### Density of states near the Fermi level and work function for a set of films with (001) faces

For 10 films with (001) faces we calculated the density of states near the Fermi level and work function with optB86b-vdW, running VASP, and the results are summarised below. The crystal structures had been relaxed beforehand with r2SCAN.

```
crystal        crystal structure    film  DOS within 0.2 eV of the Fermi level (states/eV per atom)  work function (eV)
CdO(001)               rock salt  14.1 Å                                                       0.20               5.082
ZrN(001)               rock salt   6.8 Å                                                       0.38               2.543
PdSe2(001)                  Pa-3  12.5 Å                                                       0.43               5.068
NiGe(001)                   Pnma  11.5 Å                                                       0.46               4.619
TiNbN2(001)             I4_1/amd   8.6 Å                                                       0.49               3.146
Nb2MoSi6(001)               C222  19.6 Å                                                       0.49               4.089
Zn2C(001)               P4_2/mnm   4.9 Å                                                       0.59               4.642
HfSi(001)                   Pnma  10.4 Å                                                       0.63               4.210
V3Cu2(001)                I4/mmm  20.6 Å                                                       0.90               4.701
LaGa2(001)                  Imma   4.2 Å                                                       1.13               3.111
```

At the top end, CdO(001) reaches a work function of 5.082 eV, and at the bottom end ZrN(001) has 2.543 eV. The density of states near the Fermi level and the work function do not appear to be related here in any clear way.